The table lists the effective electron mass and mean nearest-neighbour distance of 7 sheets that contain tellurium. All values were calculated with LDA in GPAW.

| crystal | form | electron mass (mₑ) | mean nearest-neighbour distance (Å) |
|---|---|---|---|
| GaTe | 2 layers | 0.25 | 2.52 |
| ScBi3Te2Se2S2 | single layer | 0.16 | 2.77 |
| Bi2Te2Se | single layer | 0.08 | 3.01 |
| GeBi2Te3S | single layer | 0.09 | 2.88 |
| Ga2TeSe | single layer | 0.15 | 2.48 |
| BiSbTe3 | single layer | 0.09 | 3.01 |
| Sb2TeSe2 | single layer | 0.10 | 2.87 |

Crystals with a larger mean nearest-neighbour distance mostly have a smaller effective electron mass. Compare GaTe with Ga2TeSe. GaTe has a mean nearest-neighbour distance of 2.52 Å, Ga2TeSe one of 2.48 Å. Still, GaTe has a larger effective electron mass, with 0.25 mₑ against 0.15 mₑ.